# Calculated minimum direct gap and mean nearest-neighbour distance of sheets that contain arsenic

For 8 sheets that contain arsenic, the minimum direct gap and mean nearest-neighbour distance were calculated with rev-vdW-DF2 using VASP 6.6.1, and the results are collected below.

```
crystal              form  minimum direct gap (eV)  mean nearest-neighbour distance (Å)
SnAs2Se4     single layer                    0.282                                 2.71
Ge3SnAsS2Cl  single layer                    0.594                                 2.48
WAsBr        single layer                    0.844                                 2.59
SiPbSbAs     single layer                    0.884                                 2.53
B2AsN            2 layers                    1.421                                 1.60
AsN              3 layers                    1.729                                 1.91
As2S3            2 layers                    1.926                                 2.29
AsPO4            2 layers                    4.006                                 1.59
```

The minimum direct gap is largest for AsPO4, at 4.006 eV, and smallest for SnAs2Se4, at 0.282 eV. In most cases, the larger the mean nearest-neighbour distance, the smaller the minimum direct gap. The trend does not hold for As2S3 and B2AsN, among others: As2S3 has the larger mean nearest-neighbour distance of the two (2.29 Å against 1.60 Å) but a larger minimum direct gap (1.926 eV against 1.421 eV). The mean nearest-neighbour distance of B2AsN (1.60 Å) is close to that of AsPO4 (1.59 Å), yet their minimum direct gap values differ clearly (1.421 eV and 4.006 eV).